The table below gives the work function and density of states at the Fermi level of 6 films with (001) faces. I calculated all values with PBE in VASP. The structures used here had previously been relaxed with PBEsol.

```
crystal       crystal structure    film  work function (eV)  DOS at the Fermi level (states/eV per atom)
CoPdSi2(001)               P2_1  13.8 Å                 4.8                                         0.40
TiCu(001)                P4/nmm   5.8 Å                 4.2                                         2.65
Ni(001)                     fcc   8.7 Å                 4.9                                         1.69
CoB(001)                   Pnma   7.8 Å                 5.1                                         0.66
BeInN(001)                 Cmce  10.1 Å                 4.3                                         0.09
BaSi(001)                  Cmcm  10.2 Å                 2.5                                         0.66
```

Sorting the crystals by density of states at the Fermi level does not bring their work functions into any recognizable pattern.